Consider the 9 point defects in crystals that contain arsenic in the table below, whose distance to the site's neighbours and change in volume per atom have been obtained from PET-MAD-S 1.6 calculations run in UPET.

```
crystal      crystal structure                                                                defect  mean distance to neighbours (Å)  change in volume (%)
Li2Mg3As2S              P4/mmm                                             P-doped, cell of 32 atoms                            2.564                  0.81
Al5As4P                   Imm2                                            Sn-doped, cell of 30 atoms                            2.588                  1.88
InAs                     I-4m2                          25% S, −1% biaxial strain in the (001) plane                            2.651                  0.36
Ga4SbAs2P                  R3m                                                              12.5% Si                            2.381                 -0.50
AlGa2As3                  Imm2  Te-doped, +0.75% biaxial strain in the (001) plane, cell of 30 atoms                            2.695                  1.37
OsAsP                   Pmn2_1                                            Ge-doped, cell of 24 atoms                            2.493                  0.08
BaCu6As2                P4/mmm                                                              12.5% Ge                            2.431                  0.10
Al5GaAs3N3                P3m1                                            Ge-doped, cell of 48 atoms                            2.421                 -0.35
Al2Ga4SbAs5                 Pm                                            Bi-doped, cell of 48 atoms                            2.651                  0.38
```

The distance to the site's neighbours ranges from 2.381 Å for Ga4SbAs2P with 12.5% Si up to 2.695 Å for Te-doped AlGa2As3. If we order the crystals by change in volume per atom, the distance to the site's neighbours mostly increases along the list, so a larger change in volume per atom tends to come with a larger distance to the site's neighbours. One exception is P-doped Li2Mg3As2S compared with InAs with 25% S. Its change in volume per atom of 0.81 % exceeds the 0.36 % of InAs with 25% S, while its distance to the site's neighbours of 2.564 Å is smaller than the 2.651 Å of InAs with 25% S.